We calculate the lattice parameter a, band gap and effective electron mass of 10 crystals of space group F-43m that contain oxygen. We use PBE and run the calculations in CP2K 2026.2. The table below shows the results. The mean atomic mass is not a calculated result. It follows from the formula alone.

| crystal | a (Å) | band gap (eV) | mean atomic mass (u) | electron mass (mₑ) |
|---|---|---|---|---|
| KLaMgMoO6 | 7.98 | 1.933 | 39.4 | 1.11 |
| CaLaTiAlO6 | 7.69 | 2.753 | 35.0 | 1.04 |
| RbClO4 | 7.85 | 5.019 | 30.8 | 0.60 |
| NaLaHfTiO6 | 7.98 | 2.297 | 48.4 | 0.58 |
| HfMoPbO6 | 8.01 | 1.232 | 64.2 | 0.48 |
| BaSrTiSnO6 | 8.18 | 2.538 | 48.8 | 0.45 |
| CaTaSbO6 | 7.92 | 2.249 | 48.8 | 0.36 |
| BaSrZrPbO6 | 8.55 | 1.979 | 61.9 | 0.35 |
| BaTaSbO6 | 8.04 | 1.914 | 59.6 | 0.35 |
| MgIn4CdO8 | 9.25 | 1.195 | 51.7 | 0.18 |

- At the top of the lattice parameter a scale stands MgIn4CdO8, with 9.25 Å. At the bottom stands CaLaTiAlO6, with 7.69 Å.
- The lattice parameter a and the effective electron mass tend to move in opposite directions. A larger lattice parameter a usually goes with a smaller effective electron mass.
- An exception is KLaMgMoO6 against RbClO4. Its lattice parameter a is larger (7.98 Å against 7.85 Å), yet its effective electron mass is larger (1.11 mₑ against 0.60 mₑ).
- The lattice parameter a of KLaMgMoO6 is 7.98 Å. The lattice parameter a of BaTaSbO6 is 8.04 Å, nearly the same. Yet the effective electron mass is 1.11 mₑ for KLaMgMoO6 and 0.35 mₑ for BaTaSbO6.